Here are 7 crystals of two elements with their maximum zone-centre phonon frequency without LO shift and minimum direct gap. The values come from vdW-DF3-opt2 calculations run in Quantum ESPRESSO. Mean atomic mass comes from the formula alone, not from the calculations.

| crystal | structure | max. phonon at Γ, no LO shift (cm⁻¹) | minimum direct gap (eV) | mean atomic mass (u) |
|---|---|---|---|---|
| SiSe2 | CdI2 type | 455.29 | 1.1 | 62.01 |
| CO | P2_13 | 2115.92 | 5.8 | 14.00 |
| ZnS | wurtzite | 332.92 | 2.0 | 48.72 |
| SiO2 | CdI2 type | 828.44 | 6.2 | 20.03 |
| SiS2 | CdI2 type | 559.50 | 1.9 | 30.74 |
| BN | Fmm2 | 1350.66 | 4.5 | 12.41 |
| Si5Sn | I-4m2 | 470.82 | 0.3 | 43.19 |

On the whole, mean atomic mass goes down as maximum zone-centre phonon frequency without LO shift goes up: where the maximum zone-centre phonon frequency without LO shift is higher, the mean atomic mass tends to be lower. This does not hold for SiSe2 and ZnS, though: the maximum zone-centre phonon frequency without LO shift of SiSe2 is higher (455.29 cm⁻¹ compared with 332.92 cm⁻¹), yet its mean atomic mass is higher than that of ZnS (62.01 u compared with 48.72 u). Averaged over the 4 crystals that contain silicon, the maximum zone-centre phonon frequency without LO shift is 578.51 cm⁻¹. For the rest it is 1266.50 cm⁻¹. The maximum zone-centre phonon frequency without LO shift runs from 332.92 cm⁻¹ for ZnS up to 2115.92 cm⁻¹ for CO. Going down the group in SiO2 828.44 cm⁻¹, SiS2 559.50 cm⁻¹, SiSe2 455.29 cm⁻¹, the maximum zone-centre phonon frequency without LO shift falls at each step.